This table gives calculated band gap and mean nearest-neighbour distance of 7 crystals of space group Immm that contain chlorine. The calculations were done with PBEsol in VASP 6.6.1.

| crystal | band gap (eV) | mean nearest-neighbour distance (Å) |
|---|---|---|
| Ca2Hf2SnCl5 | 0.0 | 2.68 |
| KAg2Cl3 | 1.4 | 2.70 |
| K4NaCl5 | 5.0 | 3.01 |
| Tl2BiAsCl8 | 1.2 | 2.63 |
| Ca2Hf2SiCl5 | 0.0 | 2.62 |
| KIn2Cl3 | 2.0 | 3.11 |
| Ca2Hf2GeCl5 | 0.0 | 2.63 |

No crystal in the table exceeds the mean nearest-neighbour distance of KIn2Cl3, 3.11 Å, and none falls below that of Ca2Hf2SiCl5, 2.62 Å. Crystals with larger mean nearest-neighbour distances mostly have larger band gaps as well. The trend does not always hold. Ca2Hf2SnCl5 has a larger mean nearest-neighbour distance than Tl2BiAsCl8 (2.68 Å against 2.63 Å), yet its band gap is smaller: 0.0 eV compared with 1.2 eV. The values Ca2Hf2SiCl5 2.62 Å, Ca2Hf2GeCl5 2.63 Å, Ca2Hf2SnCl5 2.68 Å show the mean nearest-neighbour distance rising at each step down the group. These results do not establish that all of the crystals can be synthesized, and some exist only as calculated structures.